# Young's modulus, density of states near the Fermi level and elastic constant C33 for a set of crystals of two elements

Values: Young's modulus, density of states near the Fermi level and elastic constant C33 of 21 crystals of two elements, obtained from r2SCAN calculations run in GPAW 26.7.0.

```
crystal  structure  Young's modulus (GPa)  DOS within 0.2 eV of the Fermi level (states/eV per atom)  C33 (GPa)
WGe        WC type                    286                                                       0.27     388.68
TaAl        P4/mmm                    134                                                       0.38     230.68
NbAs2       I4/mmm                    231                                                       0.45     282.16
NbS         I4_1md                    260                                                       0.55     280.46
Li2Zn       P6/mmm                     47                                                       0.35      97.10
MgAl        P4/mmm                     92                                                       0.38     107.46
SiC           P3m1                    426                                                       0.16     555.20
Ge3C         P-4m2                    186                                                       0.06     200.05
MoB2      P6_3/mmc                    552                                                       0.18     875.54
MoB3          R-3m                    542                                                       0.11     424.60
ZrAl        P4/mmm                    154                                                       0.68     155.35
MoB2        P6/mmm                    431                                                       0.48     393.58
YB2         P6/mmm                    360                                                       0.29     357.92
WP          I4_1md                    333                                                       0.51     353.02
LiSb        P4/mmm                     44                                                       0.27      76.25
HfIr        P4/mmm                    192                                                       0.70     339.72
GeSn          P3m1                     78                                                       0.47     114.78
SrGa2       P6/mmm                     86                                                       0.40      74.96
MnGa2       P4/mmm                    144                                                       0.38     285.04
TaCu        P4/mmm                    153                                                       0.85     260.61
FeCo       WC type                    396                                                       1.67     594.99
```

MoB2 (P6_3/mmc) has the highest elastic constant C33 in the table, 875.54 GPa, and SrGa2 the lowest, 74.96 GPa. Where the elastic constant C33 is higher, the Young's modulus tends to be higher too. MnGa2 goes against this: its elastic constant C33 is higher than that of Ge3C (285.04 GPa against 200.05 GPa), yet its Young's modulus is lower (144 GPa against 186 GPa). TaAl and ZrAl form one more exception, as TaAl has the higher elastic constant C33 of the two (230.68 GPa and 155.35 GPa) but a lower Young's modulus (134 GPa and 154 GPa). The 3 crystals that contain molybdenum average 564.57 GPa in elastic constant C33, the others 264.13 GPa.